This table records the defect formation energy, gap between filled and empty levels and maximum shift of a host atom obtained for 8 point defects in crystals that contain barium. All values were calculated with r2SCAN in VASP.

```
crystal,crystal structure,defect,defect formation energy (eV),gap between filled and empty levels (eV),max. shift of a host atom (Å)
BaNaZrNbO6,F-43m,"Na interstitial, cell of 31 atoms",1.0,0.00,1.1
Ba3ZrSn2O9,P4/mmm,"Li interstitial, cell of 31 atoms",1.3,0.00,0.3
Ba3HfSn2O9,P4/mmm,"H interstitial, cell of 31 atoms",2.1,0.00,0.3
BaC2S2N2,C2/c,"N vacancy, cell of 27 atoms",3.6,0.64,0.8
BaLiF3,cubic perovskite,"Li interstitial, cell of 41 atoms",3.9,0.00,0.6
BaSi6N8O,Imm2,"Si interstitial, cell of 33 atoms",5.1,1.37,0.7
Ba2ZnWO6,Fm-3m,"O vacancy, cell of 39 atoms",5.7,1.31,0.7
BaBr2,Pnma,"Ba interstitial, cell of 25 atoms",10.9,0.22,1.4
```

A higher defect formation energy generally went together with a larger gap between filled and empty levels. The Ba interstitial in BaBr2 and the Si interstitial in BaSi6N8O did not follow this tendency. The Ba interstitial in BaBr2 had the higher defect formation energy of the two (10.9 eV against 5.1 eV), but its gap between filled and empty levels of 0.22 eV was smaller than the 1.37 eV of the Si interstitial in BaSi6N8O.

Defect energies were given for neutral defects, with atoms exchanged with the pure elements.